I ran PET-OMat-S calculations in UPET 0.3.1 for 15 crystals of four elements, and the table gives their maximum zone-centre phonon frequency without LO shift and volume per atom. I did not calculate the mean atomic mass. It comes directly from the chemical formula.

| crystal | structure | max. phonon at Γ, no LO shift (cm⁻¹) | volume per atom (Å³) | mean atomic mass (u) |
|---|---|---|---|---|
| HfSi5Ge3C3 | P3m1 | 833.4 | 15.13 | 47.74 |
| Si5GeSnC5 | P3 | 756.0 | 12.83 | 32.65 |
| MnGa2SnO6 | P-6m2 | 683.9 | 12.01 | 40.91 |
| La2TiBiO6 | P4/mmm | 683.3 | 15.16 | 63.07 |
| Ba2LaSbO6 | R-3 | 678.6 | 16.60 | 63.13 |
| SrLi4TeC | R3m | 495.8 | 18.06 | 36.43 |
| CoPt2RuSi4 | Pm | 459.0 | 14.05 | 82.81 |
| Al4InAs2P3 | Cm | 420.5 | 22.83 | 46.55 |
| Li2MgMnPd4 | R-3m | 374.1 | 14.56 | 64.85 |
| AlGa2SbAs2 | Cm | 338.2 | 25.69 | 73.01 |
| MgZnSeS | P3m1 | 333.0 | 23.44 | 50.18 |
| Hg6TeSe3S2 | P2 | 328.9 | 28.60 | 136.01 |
| CeFeCoGe2 | I-4m2 | 300.8 | 16.51 | 80.03 |
| TiTaCo12W2 | Amm2 | 273.7 | 11.65 | 81.48 |
| Hf2NiPtSn2 | R3m | 217.9 | 20.38 | 141.36 |

Crystals with a higher maximum zone-centre phonon frequency without LO shift mostly have a lower mean atomic mass. Against this trend, CoPt2RuSi4 has a mean atomic mass of 82.81 u, which is higher than the 50.18 u of MgZnSeS, although its maximum zone-centre phonon frequency without LO shift of 459.0 cm⁻¹ is higher than the 333.0 cm⁻¹ of MgZnSeS.